Density and volume per atom of crystals that contain zirconium

Below, the table shows the density and volume per atom of 11 crystals that contain zirconium, as we calculate them with PET-MAD-S 1.6 in UPET. The column for mean atomic mass needs no calculation, since the formula alone determines it.

```json
[
  {"crystal": "Zr10ZnCdPb6 (P-31m)", "density (g/cm³)": 9.6, "volume per atom (Å³)": 22.5, "mean atomic mass (u)": 129.62},
  {"crystal": "Zr4GeSb7 (Pm)", "density (g/cm³)": 7.6, "volume per atom (Å³)": 23.6, "mean atomic mass (u)": 107.49},
  {"crystal": "ZrWC (Fmmm)", "density (g/cm³)": 12.1, "volume per atom (Å³)": 13.2, "mean atomic mass (u)": 95.69},
  {"crystal": "Zr6VTe2 (P-62m)", "density (g/cm³)": 7.2, "volume per atom (Å³)": 21.7, "mean atomic mass (u)": 94.83},
  {"crystal": "ZrRuSi (Ima2)", "density (g/cm³)": 7.7, "volume per atom (Å³)": 15.8, "mean atomic mass (u)": 73.46},
  {"crystal": "ZrHf2O6 (P-3m1)", "density (g/cm³)": 9.3, "volume per atom (Å³)": 10.8, "mean atomic mass (u)": 60.47},
  {"crystal": "Zr2TiNbSi4 (Pm)", "density (g/cm³)": 5.5, "volume per atom (Å³)": 16.3, "mean atomic mass (u)": 54.45},
  {"crystal": "ZrO (P-62m)", "density (g/cm³)": 6.9, "volume per atom (Å³)": 13.0, "mean atomic mass (u)": 53.61},
  {"crystal": "ZrTiN2 (C2)", "density (g/cm³)": 6.3, "volume per atom (Å³)": 10.9, "mean atomic mass (u)": 41.78},
  {"crystal": "ZrSiGe2O6 (Pmm2)", "density (g/cm³)": 4.8, "volume per atom (Å³)": 12.4, "mean atomic mass (u)": 36.06},
  {"crystal": "ZrSi4GeN8 (I-4)", "density (g/cm³)": 4.3, "volume per atom (Å³)": 10.7, "mean atomic mass (u)": 27.73}
]
```

Zr4GeSb7 has the largest volume per atom in the table (23.6 Å³), and ZrSi4GeN8 has the smallest volume per atom (10.7 Å³). The mean atomic mass and the volume per atom mostly rise together: a higher mean atomic mass usually comes with a larger volume per atom.

The trend breaks for ZrWC and Zr2TiNbSi4. Although the mean atomic mass of ZrWC is higher (95.69 u, compared with 54.45 u for Zr2TiNbSi4), the volume per atom of ZrWC is smaller (13.2 Å³, compared with 16.3 Å³). The mean volume per atom is 12.1 Å³ for the 3 crystals that contain oxygen, compared with 16.8 Å³ for the rest of the table. ZrWC and Zr6VTe2 have nearly the same mean atomic mass (95.69 u and 94.83 u), but their volumes per atom differ clearly (13.2 Å³ and 21.7 Å³).